Calculated values of density of states near the Fermi level, product of resistivity and mean free path and mean nearest-neighbour distance for crystals that contain rhodium

For 12 crystals that contain rhodium, the table gives the density of states near the Fermi level, product of resistivity and mean free path and mean nearest-neighbour distance as we calculate them with PBEsol, using VASP.

| crystal | DOS within 0.2 eV of the Fermi level (states/eV per atom) | resistivity × mean free path (×10⁻¹⁶ Ω m²) | mean nearest-neighbour distance (Å) |
|---|---|---|---|
| NiRh2 (I4/mmm) | 1.7 | 3.831 | 2.56 |
| Al3NiPtRh (P3m1) | 0.5 | 8.713 | 2.53 |
| BaRh2Ge2 (I4/mmm) | 0.3 | 27.263 | 2.62 |
| Hf2Al3Rh (R-3m) | 0.8 | 13.481 | 2.70 |
| RhRu (C2/m) | 1.1 | 4.080 | 2.64 |
| Al2CuRh3 (P4/mmm) | 0.5 | 11.019 | 2.54 |
| NiRhRu (I4mm) | 1.3 | 4.965 | 2.57 |
| Al4CuRh (I422) | 0.4 | 9.993 | 2.54 |
| Al2PtRh (P4/mmm) | 0.4 | 9.831 | 2.61 |
| Al3AgPtRh (P4mm) | 0.4 | 12.609 | 2.62 |
| Co2RhMo (P3m1) | 1.2 | 6.179 | 2.50 |
| Ni2RhMo (P3m1) | 1.3 | 7.068 | 2.52 |

In most cases, a higher density of states near the Fermi level goes with a smaller product of resistivity and mean free path. Hf2Al3Rh and Al2PtRh go against this tendency: Hf2Al3Rh has the higher density of states near the Fermi level (0.8 states/eV per atom against 0.4 states/eV per atom), yet its product of resistivity and mean free path is larger, 13.481 ×10⁻¹⁶ Ω m² against 9.831 ×10⁻¹⁶ Ω m². Likewise, Ni2RhMo shows the higher density of states near the Fermi level (1.3 states/eV per atom, compared with 1.1 states/eV per atom for RhRu), while its product of resistivity and mean free path is larger: 7.068 ×10⁻¹⁶ Ω m² against 4.080 ×10⁻¹⁶ Ω m² for RhRu.